## Crystals of space group Fm-3m that contain oxygen and their calculated Young's modulus, lattice parameter a and formation energy

The table below lists the Young's modulus, lattice parameter a and formation energy of 6 crystals of space group Fm-3m that contain oxygen, all calculated with MACE-MPA-0+D3(BJ) in MACE.

```
crystal,Young's modulus (GPa),a (Å),formation energy (eV/atom)
CsLiTa2O6,281.7,8.08,-2.6518
Ba2GdSbO6,186.7,8.52,-2.9125
BaSrTi2O6,282.2,7.93,-3.3454
SrCaTi2O6,275.0,7.78,-3.3524
BaSrZr2O6,227.3,8.41,-3.4477
BaSrHf2O6,254.9,8.30,-3.6147
```

Of all the crystals in the table, BaSrTi2O6 shows the highest Young's modulus (282.2 GPa) and Ba2GdSbO6 the lowest (186.7 GPa). There is a general tendency for the lattice parameter a to be smaller in crystals whose Young's modulus is higher. The tendency does not hold for every pair. CsLiTa2O6 has the higher Young's modulus (281.7 GPa against 275.0 GPa for SrCaTi2O6), yet its lattice parameter a of 8.08 Å is larger than that of SrCaTi2O6, at 7.78 Å. Along the series BaSrTi2O6 282.2 GPa, BaSrZr2O6 227.3 GPa, BaSrHf2O6 254.9 GPa, the Young's modulus does not change in one direction all the way.